Table of band gaps, crystals of space group C2/m

The table lists 11 crystals of space group C2/m with their band gaps, calculated with PBE+D3(BJ) in the unnamed plane-wave code. The column of mean atomic mass was obtained from the formula alone.

\begin{tabular}{lrr}
\hline
crystal & band gap (eV) & mean atomic mass (u) \\
\hline
Zn & 0.0 & 65 \\
Cs & 0.0 & 133 \\
MoS2 & 0.0 & 53 \\
NaI4 & 0.0 & 106 \\
PbS & 0.3 & 120 \\
WS2 & 0.9 & 83 \\
NiO2 & 0.9 & 30 \\
TiO2 & 2.7 & 27 \\
H3C2 & 4.7 & 5 \\
SiO2 & 6.2 & 20 \\
N & 7.0 & 14 \\
\hline
\end{tabular}

Where the band gap is larger, the mean atomic mass is mostly lower. PbS and Zn run against this. PbS has the larger band gap (0.3 eV against 0.0 eV), but its mean atomic mass, 120 u, is higher than the 65 u of Zn. An exception is also observed between WS2 and MoS2. With band gap values of 0.9 eV and 0.0 eV, the larger band gap belongs to WS2. However, the mean atomic mass of WS2 (83 u) is higher than that of MoS2 (53 u).